### Calculated volume per atom and maximum atomic spin moment of crystals of space group I-42m

Listed below are 14 crystals of space group I-42m together with their volume per atom and maximum atomic spin moment. These values were obtained from calculations with PBE+U performed in VASP 6.6.1. Values of the mean atomic mass were taken from the chemical formula and did not come from the calculations.

| crystal | volume per atom (Å³) | max. spin moment of an atom (μB) | mean atomic mass (u) |
|---|---|---|---|
| Gd4Cu5P7 | 17.35 | 6.90 | 72.7 |
| SrCo2B2O6 | 13.15 | 2.70 | 29.4 |
| NaMn2InTe4 | 36.41 | 4.55 | 94.8 |
| YCo2F8 | 12.21 | 3.06 | 32.6 |
| NaMn2InSe4 | 29.11 | 4.54 | 70.4 |
| Gd6Zn16Cu7 | 17.30 | 6.97 | 83.9 |
| Gd2In17Ru4 | 24.40 | 6.96 | 116.1 |
| GdAl2Rh4Ge4 | 17.85 | 6.90 | 83.0 |
| EuAu4Pb6 | 29.79 | 6.75 | 198.5 |
| GdIn2Rh4Ge4 | 19.10 | 6.92 | 99.0 |
| HfV2SnO8 | 10.65 | 1.08 | 43.9 |
| NaMn2InS4 | 25.14 | 4.52 | 47.0 |
| GdMn2F8 | 13.26 | 6.85 | 38.1 |
| BaMn2Al2O6 | 17.23 | 4.59 | 36.1 |

In most cases, a larger maximum atomic spin moment was accompanied by a higher mean atomic mass. This did not hold for Gd6Zn16Cu7 and EuAu4Pb6. The maximum atomic spin moment of Gd6Zn16Cu7, 6.97 μB, exceeded that of EuAu4Pb6, 6.75 μB, but the mean atomic mass of Gd6Zn16Cu7 was lower, at 83.9 u against 198.5 u. The series NaMn2InS4 4.52 μB, NaMn2InSe4 4.54 μB, NaMn2InTe4 4.55 μB showed a maximum atomic spin moment that rose with each step down the group. The maximum atomic spin moment ranged from 1.08 μB for HfV2SnO8 to 6.97 μB for Gd6Zn16Cu7.